We compute the defect formation energy and maximum gap near the Fermi level of 16 point defects in crystals that contain antimony with r2SCAN, using VASP 6.6.1, and collect the results in the table.

| crystal | crystal structure | defect | defect formation energy (eV) | max. gap near the Fermi level (eV) |
|---|---|---|---|---|
| Al2InSb3 | I-4m2 | In-on-Al antisite, cell of 30 atoms | 0.032 | 1.21 |
| Al2In4SbAs5 | Cm | Sb-on-As antisite (site 4 of 5), cell of 36 atoms | 0.646 | 0.56 |
| Na4Mg4Sb3P | Cm | Sb-on-P antisite, cell of 48 atoms | 0.000 | 1.05 |
| Bi5SbTe9 | – | Bi-on-Te antisite (site 7 of 9), sheet, cell of 30 atoms | 1.281 | 0.98 |
| NaSb | P2_1/c | Na-on-Sb antisite (site 2 of 2), cell of 32 atoms | 1.549 | 0.47 |
| CdSbO3 | R3 | F interstitial, cell of 31 atoms | -2.456 | 0.74 |
| LuScNi2Sb2 | R3m | Sc-on-Lu antisite, cell of 24 atoms | -0.077 | 0.31 |
| Al2SbAs | R3m | As-on-Sb antisite, cell of 28 atoms | -0.851 | 1.06 |
| AlGaInSb2P | C222_1 | Sb-on-P antisite, cell of 24 atoms | 0.517 | 0.58 |
| KBi2SbO6 | R3 | K vacancy, cell of 39 atoms | 3.523 | 2.43 |
| AlGa2InSb4 | Cm | Al-on-Ga antisite (site 1 of 2), cell of 32 atoms | -0.070 | 0.34 |
| Y3Au3Sb4 | I-43d | Y vacancy, cell of 39 atoms | 4.575 | 0.65 |
| ScSbTe2Se | – | Te-on-Se antisite, sheet, cell of 35 atoms | 0.194 | 1.23 |
| Ca4Sb2O | I4/mmm | Ca vacancy (10-fold site), cell of 34 atoms | 4.346 | 1.39 |
| Al3SbAs2 | I-4m2 | As-on-Sb antisite, cell of 30 atoms | -0.858 | 1.60 |
| In4SbP3 | P-43m | Sb-on-P antisite, cell of 32 atoms | 0.344 | 0.34 |

The maximum gap near the Fermi level reaches its maximum for the K vacancy in KBi2SbO6 (2.43 eV) and its minimum for the Sc-on-Lu antisite in LuScNi2Sb2 (0.31 eV). The defect formation energy does not follow the maximum gap near the Fermi level in any clear way here. Averaged over the 3 crystals that contain oxygen, the maximum gap near the Fermi level comes to 1.52 eV, against 0.80 eV for the rest.

The energies given are for neutral defects and for exchange of atoms with the pure elements.